**Results for crystals of space group P3m1: maximum zone-centre phonon frequency without LO shift, minimum optical phonon frequency and volume per atom**

The table lists the maximum zone-centre phonon frequency without LO shift, minimum optical phonon frequency and volume per atom of 9 crystals of space group P3m1, calculated with r2SCAN in the unnamed code.

| crystal | max. phonon at Γ, no LO shift (cm⁻¹) | min. optical phonon at Γ (cm⁻¹) | volume per atom (Å³) |
|---|---|---|---|
| Si7GeC8 | 953.8 | 99.98 | 10.52 |
| HfTa3Al2C2 | 654.0 | 63.29 | 14.74 |
| Ga3BiP2 | 355.6 | 39.07 | 23.80 |
| Mg3SeS2 | 377.0 | 59.75 | 23.85 |
| Cd8Se3S5 | 291.5 | 18.05 | 26.65 |
| AlAgTe2 | 298.0 | 54.69 | 27.01 |
| AlIn3As4 | 353.3 | 38.31 | 27.02 |
| Hg2TeSe | 158.1 | 16.29 | 32.55 |
| AlGaIn4Sb6 | 308.8 | 24.64 | 33.18 |

Most crystals with a larger volume per atom show a lower minimum optical phonon frequency, although the pattern is not strict. The tendency does not hold for AlIn3As4 and Cd8Se3S5. With 27.02 Å³ against 26.65 Å³, AlIn3As4 leads in volume per atom, while its minimum optical phonon frequency of 38.31 cm⁻¹ is higher than the 18.05 cm⁻¹ of Cd8Se3S5. The minimum optical phonon frequency of Cd8Se3S5 is 18.05 cm⁻¹ and that of AlAgTe2 is 54.69 cm⁻¹, although their volume per atom is nearly the same: 26.65 Å³ against 27.01 Å³.